For 13 crystals with the wurtzite structure we compute the band gaps with r2SCAN, using VASP, and collect the results in the table below. The crystal structures used here come from an earlier relaxation with PBEsol. Unlike the other columns, the mean atomic mass requires no calculation, since the formula determines it.

| crystal | band gap (eV) | mean atomic mass (u) |
|---|---|---|
| BeO | 8.507 | 13 |
| SiC | 2.664 | 20 |
| ZnO | 1.237 | 41 |
| CuCl | 1.095 | 49 |
| AgCl | 1.553 | 72 |
| SiSn | 0.449 | 73 |
| CdSe | 1.164 | 96 |
| ZnTe | 1.952 | 96 |
| TaN | 0.000 | 97 |
| WN | 0.000 | 99 |
| HgS | 0.000 | 116 |
| LuSe | 0.000 | 127 |
| PtTe | 0.000 | 161 |

The band gap and the mean atomic mass largely run against each other: where the band gap is larger, the mean atomic mass is usually lower. ZnTe and CuCl depart from the trend. With a band gap of 1.952 eV, ZnTe exceeds CuCl (1.095 eV), yet the mean atomic mass of ZnTe, 96 u, is higher than that of CuCl, 49 u.